Calculated ionisation energy, electron affinity and band gap across films that contain aluminium

Calculations with HSE06@PBE in GPAW 26.7.0 supplied the ionisation energy, electron affinity and band gap shown here for 16 films that contain aluminium. Relaxation of the structures had been done with LDA ahead of these runs.

```
crystal           crystal structure    film  ionisation energy (eV)  electron affinity (eV)  band gap (eV)
AlIn2As2P(010)                   Cm   6.2 Å                     5.6                   4.496          1.071
Al3AsP2(100)                   Imm2   3.9 Å                     6.4                   3.394          2.998
AlInS3(10-10)              P6_3/mmc  10.2 Å                     6.4                   4.361          2.010
GaAlP2(11-20)                  P3m1   5.7 Å                     6.2                   4.315          1.861
Ga3AlN4(010)                     Cm   7.9 Å                     6.5                   3.209          3.341
Al2CO(11-20)                  P-6m2   6.9 Å                     5.9                   2.518          3.366
NbAlO4(010)                    Cmmm   9.7 Å                     8.2                   4.746          3.494
AlAgTe2(110)                  I-42d   6.6 Å                     5.9                   4.664          1.199
AlGa2P3(11-20)                 P3m1   7.7 Å                     6.0                   4.008          1.946
Al2In2As3P(010)                  Cm   6.1 Å                     5.6                   4.589          0.970
Al3As2P(100)                  I-4m2   5.9 Å                     5.9                   4.898          0.959
AlGa2In2As5(010)                 Cm   4.1 Å                     5.6                   3.336          2.263
AlN(10-10)                 wurtzite  10.7 Å                     6.5                   2.555          3.967
Al2O3(100)                     C2/m  11.4 Å                     8.2                   1.880          6.341
AlGaInAs3(11-20)               P3m1   6.1 Å                     5.5                   4.599          0.873
Al2AsP(11-20)                  P3m1   3.9 Å                     6.3                   3.433          2.868
```

In general, a larger band gap goes with a smaller electron affinity in this table. NbAlO4(010) and AlGa2P3(11-20) run against this tendency: NbAlO4(010) has the larger band gap of the two (3.494 eV against 1.946 eV), yet its electron affinity is larger (4.746 eV against 4.008 eV). Of the entries, 3 contain oxygen. Their mean electron affinity is 3.048 eV, against 3.989 eV for the remainder. At 4.898 eV, the electron affinity of Al3As2P(100) is the largest listed. Al2O3(100) sits at the other end with 1.880 eV.